### Crystals of two elements: volume per atom and maximum zone-centre phonon frequency without LO shift

Below are 11 crystals of two elements with their volume per atom and maximum zone-centre phonon frequency without LO shift. All values come from revPBE calculations run in SIESTA.

| crystal | structure | volume per atom (Å³) | max. phonon at Γ, no LO shift (cm⁻¹) |
|---|---|---|---|
| LaAs | rock salt | 30.319 | 125.4 |
| NiPb2 | Pnnm | 24.907 | 183.0 |
| BaAl4 | I4/mmm | 23.992 | 326.8 |
| InSi | rock salt | 23.202 | 190.9 |
| Sn3N4 | P6_3/m | 17.812 | 715.4 |
| TiSi | rock salt | 16.847 | 385.1 |
| HfV2 | cubic Laves | 16.786 | 255.0 |
| CdF2 | P4_2/mnm | 16.626 | 425.2 |
| TiAl | P4/mmm | 16.523 | 302.0 |
| LiAl | Fd-3m | 16.373 | 382.5 |
| SiO2 | P3_221 | 13.357 | 1103.1 |

The volume per atom mostly runs against the maximum zone-centre phonon frequency without LO shift. A crystal whose maximum zone-centre phonon frequency without LO shift is higher usually has a smaller volume per atom. Sn3N4 and TiAl break the pattern. Sn3N4 has the higher maximum zone-centre phonon frequency without LO shift, 715.4 cm⁻¹ to 302.0 cm⁻¹, but its volume per atom is larger, 17.812 Å³ to 16.523 Å³.

The same happens for BaAl4 compared with HfV2. With 326.8 cm⁻¹ against 255.0 cm⁻¹, BaAl4 has the higher maximum zone-centre phonon frequency without LO shift of the two, while its volume per atom (23.992 Å³) is larger than that of HfV2 (16.786 Å³). The volume per atom is largest for LaAs and smallest for SiO2, with values of 30.319 Å³ and 13.357 Å³.